The maximum gap near the Fermi level, change in volume per atom and distance to the site's neighbours of point defects in crystals that contain aluminium

This table gives the maximum gap near the Fermi level, change in volume per atom and distance to the site's neighbours for 10 point defects in crystals that contain aluminium. The values come from calculations with PBEsol, done in VASP 6.6.1.

```
crystal        crystal structure                                                               defect  max. gap near the Fermi level (eV)  change in volume (%)  mean distance to neighbours (Å)
InAlSb2                    P-4m2                   12.5% Cd, −2.25% biaxial strain in the (001) plane                                 0.4                 0.324                            2.756
Al3In3SbAs3P2               P31m                                           Sn-doped, cell of 36 atoms                                 0.5                 1.870                            2.697
AlInAs2                    P-4m2                                           Mg-doped, cell of 32 atoms                                 0.8                −0.398                            2.574
Al3Ga2As3P2                   Cm                                                             16.7% Si                                 1.2                −0.831                            2.367
Ga3AlN4                     P3m1                                                             16.7% Sn                                 1.7                 2.313                            2.139
Sc2AlInO6                     R3                                           Mg-doped, cell of 40 atoms                                 3.8                −0.462                            2.117
ScAlO3                       R3c                                           Ti-doped, cell of 40 atoms                                 3.8                −0.225                            2.069
Ba2TaAlO6                 P4/mmm                                           Ge-doped, cell of 40 atoms                                 1.3                −0.084                            1.963
Al3BN4                     P-42m  Si-doped, +2.4% biaxial strain in the (001) plane, cell of 32 atoms                                 2.3                 1.381                            1.745
Al2O3                       C2/m                                                             8.33% Si                                 4.1                 1.028                            1.713
```

The distance to the site's neighbours and the maximum gap near the Fermi level tend to move in opposite directions. Where the distance to the site's neighbours is larger, the maximum gap near the Fermi level is mostly smaller. Mg-doped Sc2AlInO6 and Ge-doped Ba2TaAlO6 go against this tendency. The distance to the site's neighbours of Mg-doped Sc2AlInO6 is larger, 2.117 Å against 1.963 Å. Yet its maximum gap near the Fermi level is larger, 3.8 eV against 1.3 eV. The mean maximum gap near the Fermi level is 3.2 eV for the 4 crystals that contain oxygen. It is 1.1 eV for the remaining crystals. Ga3AlN4 with 16.7% Sn and Mg-doped Sc2AlInO6 are close in distance to the site's neighbours (2.139 Å, 2.117 Å). They differ clearly in maximum gap near the Fermi level (1.7 eV, 3.8 eV). The maximum gap near the Fermi level ranges from 0.4 eV for InAlSb2 with 12.5% Cd to 4.1 eV for Al2O3 with 8.33% Si.